### Calculated shortest interatomic distance and band gap for crystals that contain nitrogen

The table below lists the shortest interatomic distance and band gap of 6 crystals that contain nitrogen, which I calculated with PBE in the unnamed plane-wave code. The mean atomic mass column comes straight from the formula, not from the calculations.

| crystal | shortest distance (Å) | mean atomic mass (u) | band gap (eV) |
|---|---|---|---|
| W3N4 (Pm-3m) | 2.108 | 86.79 | 0.00 |
| GaN (wurtzite) | 1.967 | 41.87 | 1.71 |
| AlN (rock salt) | 2.035 | 20.49 | 4.43 |
| GaN (Pnma) | 1.901 | 41.87 | 1.61 |
| ZnSnN2 (Pna2_1) | 2.066 | 53.03 | 0.11 |
| SbN (rock salt) | 2.491 | 67.88 | 0.00 |

Sorting by mean atomic mass roughly reverses the order by band gap, since higher mean atomic masses tend to come with smaller band gaps.

With PBE, calculated band gaps tend to come out smaller than measured band gaps.